Calculated density of states near the Fermi level and maximum atomic spin moment for a set of films that contain phosphorus

Here we give the density of states near the Fermi level and maximum atomic spin moment for 13 films that contain phosphorus. These are calculated values, obtained with r2SCAN in the unnamed code. The structures were not relaxed with the method used for these calculations. They come from an earlier relaxation with PBEsol.

| crystal | crystal structure | film | DOS within 0.2 eV of the Fermi level (states/eV per atom) | max. spin moment of an atom (μB) |
|---|---|---|---|---|
| MnCoP(010) | Pnma | 3.4 Å | 0.725 | 3.4 |
| BaMn2P2(101) | I4/mmm | 7.2 Å | 0.528 | 3.0 |
| Mn4P3Te(100) | – | 10 Å, Te at the surface | 0.378 | 3.0 |
| Mn2CoNiP2(010) | P2_1/m | 6.8 Å | 0.480 | 3.5 |
| NaMnP(100) | P4/nmm | 7.4 Å | 0.451 | 2.9 |
| Mn2P(10-10) | P-62m | 20.8 Å | 0.661 | 3.2 |
| Mn4BP3(100) | – | 10 Å, B at the surface | 0.541 | 2.4 |
| Ba3Mn6As2P4(101) | – | 11 Å, As at the surface | 0.501 | 3.1 |
| FeP(100) | Pnma | 7.6 Å | 0.711 | 1.8 |
| Mn2PtRuP2(100) | Pmn2_1 | 5.4 Å | 0.562 | 3.7 |
| Mn4AsP3(100) | – | 10 Å, As at the surface | 0.408 | 2.9 |
| MnCo2WP2(100) | Pmn2_1 | 7.1 Å | 0.691 | 3.4 |
| MnP(100) | Pnma | 10.3 Å | 0.486 | 2.7 |

Knowing the density of states near the Fermi level of a crystal in this set tells us little about its maximum atomic spin moment. Among the crystals that contain cobalt, 3 in number, the mean maximum atomic spin moment is 3.4 μB, against 2.9 μB among the others. The maximum atomic spin moment ranges from 1.8 μB for FeP(100) to 3.7 μB for Mn2PtRuP2(100). Although the density of states near the Fermi level of Mn2CoNiP2(010) (0.480 states/eV per atom) is close to that of MnP(100) (0.486 states/eV per atom), their maximum atomic spin moment differs clearly, at 3.5 μB and 2.7 μB.